This table holds calculated values for 13 crystals of space group Fm-3m that contain fluorine. It gives their minimum optical phonon frequency and band gap. PBE in Quantum ESPRESSO was used.

| crystal | min. optical phonon at Γ (cm⁻¹) | band gap (eV) |
|---|---|---|
| RbKMg2F6 | 107.50 | 6.9 |
| Cs2SiF6 | 56.77 | 6.9 |
| K2NaAlF6 | 38.41 | 6.8 |
| MgZrF6 | 24.99 | 6.8 |
| RbKCa2F6 | −77.24 | 6.3 |
| Cs2GeF6 | 50.88 | 6.0 |
| Rb2TeF6 | −65.43 | 4.1 |
| BiF3 | −142.13 | 4.0 |
| RbKZn2F6 | 74.45 | 3.7 |
| SbF3 | −202.04 | 3.4 |
| ScF3 | −214.51 | 3.3 |
| Ag2SiF6 | −92.66 | 2.4 |
| Na2NiF6 | −99.75 | 1.6 |

The largest value of the minimum optical phonon frequency is 107.50 cm⁻¹, for RbKMg2F6. The smallest is −214.51 cm⁻¹, for ScF3. Crystals with a larger band gap mostly have a higher minimum optical phonon frequency.

Compare MgZrF6 and RbKZn2F6. MgZrF6 has a larger band gap, 6.8 eV against 3.7 eV. Yet its minimum optical phonon frequency is lower, 24.99 cm⁻¹ against 74.45 cm⁻¹. Split the table into the 4 crystals that contain potassium and the rest. The mean minimum optical phonon frequency is 35.78 cm⁻¹ for the first group and −75.99 cm⁻¹ for the second.

Negative entries in the phonon table are imaginary frequencies. Where one appears, the structure is not stable in this form.